## Point defects in crystals that contain titanium: maximum atomic spin moment and gap between filled and empty levels

Calculated maximum atomic spin moment and gap between filled and empty levels are given for 13 point defects in crystals that contain titanium, using PBE0 as implemented in VASP. Before the present calculations, each structure was relaxed with PBEsol.

<table>
<tr><th>crystal</th><th>crystal structure</th><th>defect</th><th>max. spin moment of an atom (μB)</th><th>gap between filled and empty levels (eV)</th></tr>
<tr><td>TiSiO4</td><td>F-43m</td><td>Ti interstitial, cell of 25 atoms</td><td>1.7</td><td>1.1</td></tr>
<tr><td>MgTiB2O6</td><td>R-3</td><td>B vacancy, cell of 39 atoms</td><td>0.7</td><td>2.0</td></tr>
<tr><td>TiSi5N8</td><td>Pm</td><td>S-doped, cell of 28 atoms</td><td>0.6</td><td>0.0</td></tr>
<tr><td>Sr2HfTiO6</td><td>I4/m</td><td>16.7% N</td><td>0.6</td><td>0.0</td></tr>
<tr><td>HfTiO4</td><td>Pmc2_1</td><td>In-doped, cell of 24 atoms</td><td>0.6</td><td>1.8</td></tr>
<tr><td>TiSi3O8</td><td>Immm</td><td>F-doped, cell of 36 atoms</td><td>0.6</td><td>0.0</td></tr>
<tr><td>TiO2</td><td>P4_2/mnm</td><td>N-doped, cell of 24 atoms</td><td>0.6</td><td>2.9</td></tr>
<tr><td>BaSrZrTiO6</td><td>F-43m</td><td>16.7% N</td><td>0.6</td><td>1.3</td></tr>
<tr><td>Ti3GeO8</td><td>C222</td><td>4.17% N</td><td>0.5</td><td>3.0</td></tr>
<tr><td>Hf3TiO8</td><td>I-42m</td><td>F interstitial, cell of 25 atoms</td><td>0.5</td><td>3.7</td></tr>
<tr><td>Cs2TiCl6</td><td>Fm-3m</td><td>O-doped, cell of 36 atoms</td><td>0.4</td><td>1.1</td></tr>
<tr><td>ZrHfTi2O8</td><td>Cmm2</td><td>12.5% P</td><td>0.4</td><td>1.8</td></tr>
<tr><td>TiSi3C4</td><td>R3m</td><td>H interstitial, cell of 33 atoms</td><td>0.2</td><td>0.0</td></tr>
</table>

Within this table, gap between filled and empty levels gives little indication of maximum atomic spin moment. On average, gap between filled and empty levels is 0.3 eV for the 4 crystals that contain silicon and 2.0 eV for the rest.